### Table of maximum atomic spin moment and gap between filled and empty levels for niobium vacancies

The values in the following table are the maximum atomic spin moment and gap between filled and empty levels of 8 niobium vacancies. I obtained them from PBEsol calculations carried out in VASP.

```
crystal,crystal structure,defect,max. spin moment of an atom (μB),gap between filled and empty levels (eV)
RbNbO3,Amm2,"Nb vacancy, cell of 29 atoms",0.31,0.9
Li2TaNbO6,R-3,"Nb vacancy, cell of 39 atoms",0.54,0.0
NaNbO3,R-3,"Nb vacancy, cell of 39 atoms",0.81,0.1
NaLiNb2O6,R3,"Nb vacancy (site 2 of 2), cell of 39 atoms",0.28,0.8
LaYNb2O8,C2,"Nb vacancy (site 1 of 2), cell of 23 atoms",0.34,0.5
LuNbO4,P2/c,"Nb vacancy, cell of 23 atoms",0.85,0.0
NbPO5,P4/nmm,"Nb vacancy, cell of 27 atoms",1.29,0.0
YNbO4,P2/c,"Nb vacancy, cell of 23 atoms",0.75,0.0
```

Where one crystal has a larger gap between filled and empty levels than another, its maximum atomic spin moment is usually smaller. The Nb vacancy in NaNbO3 has a larger gap between filled and empty levels than the Nb vacancy in Li2TaNbO6 (0.1 eV against 0.0 eV), yet its maximum atomic spin moment is larger: 0.81 μB against 0.54 μB.